The following table holds calculated values. It gives the lattice parameter a, density and maximum atomic spin moment for 11 crystals of space group P3m1. The calculations used PBE+D3(BJ) in GPAW 26.7.0.

\begin{tabular}{lrrr}
\hline
crystal & a (Å) & density (g/cm³) & max. spin moment of an atom (μB) \\
\hline
NbV3Se4S4 & 3.260 & 5.2 & 0.82 \\
NbReSe3S & 3.343 & 7.8 & 0.20 \\
Zr2VSe3S3 & 3.567 & 4.9 & 1.15 \\
NbVW2S8 & 3.188 & 6.1 & 0.75 \\
VPBr & 3.359 & 4.8 & 0.91 \\
VSn2Te3SeS2 & 3.754 & 6.0 & 1.44 \\
ReMo3Se2S6 & 3.160 & 6.5 & 0.30 \\
HfVSe3S & 3.530 & 6.6 & 1.14 \\
Ti3V2Se8S2 & 3.395 & 5.4 & 1.00 \\
Hf2VTe3Se3 & 3.696 & 7.6 & 1.29 \\
HfVSnTe6 & 3.905 & 7.4 & 1.51 \\
\hline
\end{tabular}

In most cases, the crystal with the larger lattice parameter a also has the larger maximum atomic spin moment. NbReSe3S and NbVW2S8 go against this tendency. The lattice parameter a of NbReSe3S is larger, at 3.343 Å against 3.188 Å. Yet its maximum atomic spin moment is smaller, at 0.20 μB against 0.75 μB.